Ionisation energy, band gap and electron affinity of films that contain indium

Here we consider 12 films that contain indium and report their ionisation energy, band gap and electron affinity, which were calculated at the HSE06 level with VASP 6.6.1. The crystal structures entering these calculations had been relaxed with PBEsol in a prior step.

```
crystal	crystal structure	film	ionisation energy (eV)	band gap (eV)	electron affinity (eV)
ScInN2(010)	Pmmn	9.1 Å	4.7	2.4	2.255
In2SbAs(11-20)	P3m1	8.9 Å	5.3	1.6	3.690
In3SbAs2(110)	–	13 Å, Sb at the surface	4.9	1.0	3.881
In3As2P(010)	Imm2	19.2 Å	5.3	1.3	4.016
ScAl2InO6(010)	P2_1/c	5.1 Å	7.4	3.7	3.652
AlInAs2(11-20)	R3m	6.2 Å	5.5	0.9	4.611
Al2Ga2InP5(100)	I-4m2	3.9 Å	5.9	2.4	3.470
In3Sb2As(010)	Imm2	6.8 Å	5.1	0.8	4.295
InSb(10-10)	wurtzite	8.0 Å	4.9	1.3	3.663
AlIn4Sb3As2(010)	Cm	4.5 Å	5.4	2.0	3.427
AlGaInAs3(11-20)	P3m1	8.2 Å	5.5	1.7	3.781
GaInAs2(11-20)	P3m1	10.3 Å	5.4	1.6	3.720
```

The band gap ranges from 0.8 eV for In3Sb2As(010) to 3.7 eV for ScAl2InO6(010). In most cases, a crystal with a larger band gap than another has a smaller electron affinity.

Among the departures from this tendency is AlGaInAs3(11-20). Its band gap of 1.7 eV exceeds the 1.3 eV of InSb(10-10), whereas its electron affinity (3.781 eV) is larger than the 3.663 eV found for InSb(10-10). Likewise, ScAl2InO6(010) has a larger band gap than AlIn4Sb3As2(010) (3.7 eV and 2.0 eV, respectively), but the electron affinity of ScAl2InO6(010) is larger: 3.652 eV, compared with 3.427 eV for AlIn4Sb3As2(010). If we separate the 8 crystals that contain arsenic from the rest, their mean band gap is 1.4 eV, against 2.5 eV for the others.